This table holds calculated lattice parameter b, minimum optical phonon frequency and lattice parameter a for 10 crystals of space group Pm that contain arsenic, obtained with SevenNet-l3i5 in SevenNet.

```
crystal      b (Å)  min. optical phonon at Γ (cm⁻¹)  a (Å)
In2AsP      4.2914                             45.1   7.44
In8As3P5    4.2724                             43.4   7.41
Ga4Sb2AsP   4.1540                             57.8   5.91
Al8As3P5    3.9408                             66.5   6.83
Cu4BiAs3S4  3.8937                             27.9   5.56
Ga3InAs2N2  3.6794                             59.5   6.12
Mn3FeAs4    3.4618                            107.1   5.43
Ta2NbAs2P   3.2874                             62.1   5.37
FeOsSb3As   3.1451                             69.6   5.79
Al3As3N8    3.0978                            110.4   7.59
```

The lowest minimum optical phonon frequency in the table belonged to Cu4BiAs3S4 (27.9 cm⁻¹), the highest to Al3As3N8 (110.4 cm⁻¹). Crystals with a higher minimum optical phonon frequency mostly had a smaller lattice parameter b. This did not hold for In2AsP and Cu4BiAs3S4. In2AsP had a higher minimum optical phonon frequency (45.1 cm⁻¹, against 27.9 cm⁻¹ for Cu4BiAs3S4), and yet its lattice parameter b was larger: 4.2914 Å against 3.8937 Å.